**Table: band gaps of crystals of three elements**

Entries: 11 crystals of three elements. Columns: band gaps, as calculated with PBE in FLEUR. The crystal structures had been relaxed with rev-vdW-DF2 before these calculations. The mean atomic mass is not a calculated result. It follows from the formula.

```
crystal,structure,band gap (eV),mean atomic mass (u)
AlB2N3,Cm,3.09,15
SnPbBr4,C2/m,2.12,108
GeSn3O4,Cm,1.41,62
Y2Ge2Te5,P-3m1,0.92,107
WTeSe,Pnnm,0.85,130
W2Te3Se,P3m1,0.74,138
MoTeSe,Pm,0.66,101
Mg2PCl,R3m,0.34,29
ZnGeN2,P-6m2,0.00,42
PtMoTe4,P-3m1,0.00,134
Al2Ge2O5,P-3m1,0.00,31
```

Across these entries the band gap and the mean atomic mass vary without a clear pattern between them.